Calculated mean nearest-neighbour distance and density of crystals of three elements

Given below are mean nearest-neighbour distance and density of 15 crystals of three elements, as calculated with LDA using SIESTA. Mean atomic masses are taken from the formulas, not from the calculations.

```
crystal   structure  mean atomic mass (u)  mean nearest-neighbour distance (Å)  density (g/cm³)
Li8SO3        Pm-3m                  11.3                               2.0707              2.0
AlB2N3         Imm2                  15.1                               1.6063              3.5
YScN2          R-3m                  40.5                               2.3067              5.4
Ti5Al6Rh     P4/mmm                  42.0                               2.7320              4.6
VSbC2           R3m                  49.2                               1.9884              5.1
B2SbAs          R3m                  54.6                               2.1155              5.8
Zn4SeS3        Amm2                  54.6                               2.3005              4.7
ZrHfO4           Pc                  55.6                               2.0495              8.5
GaInP2          R3m                  61.6                               2.3944              4.6
Mg2TeSe       P-6m2                  63.8                               2.8148              4.6
Ta2NiS5        Cmcm                  72.6                               2.3122              6.7
GaIn2As3       Imm2                  87.4                               2.5026              5.6
NbGe2Sb        P3m1                  90.0                               2.6598              6.3
PdPtTe4      P2_1/c                 135.3                               2.7117              9.4
MnBi2Te4       R-3m                 140.5                               2.9644              7.7
```

- Where the mean atomic mass is higher, the mean nearest-neighbour distance is usually larger as well.
- The trend is not followed by Ta2NiS5 and Ti5Al6Rh. The mean atomic mass of Ta2NiS5 is higher (72.6 u, against 42.0 u for Ti5Al6Rh), while the mean nearest-neighbour distance of Ta2NiS5, at 2.3122 Å, is smaller than the 2.7320 Å of Ti5Al6Rh.
- One more exception concerns ZrHfO4 and YScN2. The mean atomic mass is higher for ZrHfO4 (55.6 u) than for YScN2 (40.5 u), while the mean nearest-neighbour distance of ZrHfO4 (2.0495 Å) is smaller than that of YScN2 (2.3067 Å).
- Of all entries, MnBi2Te4 has the largest mean nearest-neighbour distance (2.9644 Å) and AlB2N3 the smallest (1.6063 Å).